# Data on volume per atom and formation energy for crystals of four elements

For each of 8 crystals of four elements, the table gives volume per atom and formation energy. The values come from calculations with r2SCAN, carried out in VASP 6.6.1.

\begin{tabular}{lrr}
\hline
crystal & volume per atom (Å³) & formation energy (eV/atom) \\
\hline
SrLaCuO4 (Cmcm) & 13.13 & -2.5182 \\
Mg2GeSnO6 (C2/m) & 9.99 & -2.2204 \\
YSc2InN4 (Cmmm) & 12.61 & -1.5368 \\
TiNb3Al2Ru6 (P-3m1) & 14.75 & -0.6922 \\
Ti2TaMoSi4 (Pmm2) & 14.95 & -0.3511 \\
TiNbAl5Mo (P4/mmm) & 15.72 & -0.3183 \\
Hg5Te2Se2S (Imm2) & 31.22 & -0.1952 \\
Ge4SnSe3S2 (R-3m) & 22.04 & -0.1779 \\
\hline
\end{tabular}

A larger volume per atom mostly goes with a higher formation energy in this set. The tendency does not hold in every case. Compare SrLaCuO4 and Mg2GeSnO6: the former has the larger volume per atom (13.13 Å³ against 9.99 Å³), but its formation energy is lower (-2.5182 eV/atom against -2.2204 eV/atom). Of all entries, Hg5Te2Se2S has the largest volume per atom, 31.22 Å³, and Mg2GeSnO6 the smallest volume per atom, 9.99 Å³.